**Results for crystals of the CsCl type, density and lattice parameter a**

This log entry collects the density and lattice parameter a of 12 crystals of the CsCl type, calculated at the r2SCAN level in GPAW 26.7.0. The mean atomic mass follows from the formula alone and is not an output of the runs.

| crystal | mean atomic mass (u) | density (g/cm³) | a (Å) |
|---|---|---|---|
| NaCd | 68 | 4.407 | 3.7089 |
| AgAu | 152 | 14.272 | 3.2856 |
| SnSe | 99 | 6.676 | 3.6636 |
| CsH | 67 | 3.996 | 3.8180 |
| NaS | 28 | 2.379 | 3.3746 |
| GeSe | 76 | 6.124 | 3.4512 |
| PbSe | 143 | 8.940 | 3.7599 |
| CdCu | 88 | 9.330 | 3.1521 |
| PtRu | 148 | 16.603 | 3.0940 |
| YRh | 96 | 7.953 | 3.4213 |
| FePd | 81 | 9.526 | 3.0469 |
| CuPt | 129 | 15.886 | 3.0013 |

At the top of the range sits CsH, with a lattice parameter a of 3.8180 Å. CuPt is at the bottom with 3.0013 Å. There is a general tendency for a larger lattice parameter a to come with a lower density.

Not every pair follows the tendency. The lattice parameter a of PbSe is larger than that of NaS (3.7599 Å versus 3.3746 Å), while its density of 8.940 g/cm³ is higher than the 2.379 g/cm³ of NaS. Down one group of the periodic table: GeSe 3.4512 Å, SnSe 3.6636 Å, PbSe 3.7599 Å. The lattice parameter a goes up with each step. Averaged over the 3 crystals that contain selenium, the lattice parameter a is 3.6249 Å. The remaining crystals average 3.3225 Å.